**Density of states near the Fermi level and Fermi velocity across crystals of two elements**

The table lists the density of states near the Fermi level and Fermi velocity of 16 crystals of two elements, calculated with LDA (VWN) in FLEUR. The structures come from a prior relaxation with PBEsol. The mean atomic mass is not a result of the calculations but follows from the formula.

| crystal | DOS within 0.2 eV of the Fermi level (states/eV per atom) | mean Fermi velocity (×10⁵ m/s) | mean atomic mass (u) |
|---|---|---|---|
| CoRh (WC type) | 1.423 | 3.1 | 81 |
| ZrCu (CsCl type) | 1.341 | 3.1 | 77 |
| FeCo3 (Cu3Au type) | 1.298 | 2.6 | 58 |
| HfPb (CsCl type) | 1.253 | 3.4 | 193 |
| MnPt (R-3m) | 1.197 | 3.3 | 125 |
| BeCo (CsCl type) | 0.949 | 3.5 | 34 |
| NiCu (R-3m) | 0.842 | 3.6 | 61 |
| WMo (Cmmm) | 0.548 | 7.8 | 140 |
| SbTe (NiAs type) | 0.537 | 9.1 | 125 |
| NiTe2 (CdI2 type) | 0.532 | 6.0 | 105 |
| TeSe (P4/mmm) | 0.528 | 14.7 | 103 |
| TiAl3 (I4/mmm) | 0.442 | 4.5 | 32 |
| ZnCu (CsCl type) | 0.244 | 13.6 | 64 |
| LaBi (rock salt) | 0.154 | 5.0 | 174 |
| ZrC (rock salt) | 0.154 | 5.6 | 52 |
| TiC (rock salt) | 0.152 | 5.6 | 30 |

TiC shows the lowest density of states near the Fermi level, 0.152 states/eV per atom, and CoRh the highest, 1.423 states/eV per atom. The density of states near the Fermi level and the Fermi velocity largely move in opposite directions. SbTe breaks the pattern relative to LaBi. Its density of states near the Fermi level is higher (0.537 states/eV per atom against 0.154 states/eV per atom), and still its Fermi velocity is higher (9.1 ×10⁵ m/s against 5.0 ×10⁵ m/s). TeSe and TiC also break the tendency: TeSe has the higher density of states near the Fermi level (0.528 states/eV per atom against 0.152 states/eV per atom), yet its Fermi velocity is higher than that of TiC (14.7 ×10⁵ m/s against 5.6 ×10⁵ m/s). SbTe and TeSe have nearly the same density of states near the Fermi level (0.537 states/eV per atom and 0.528 states/eV per atom) but clearly different Fermi velocities (9.1 ×10⁵ m/s and 14.7 ×10⁵ m/s).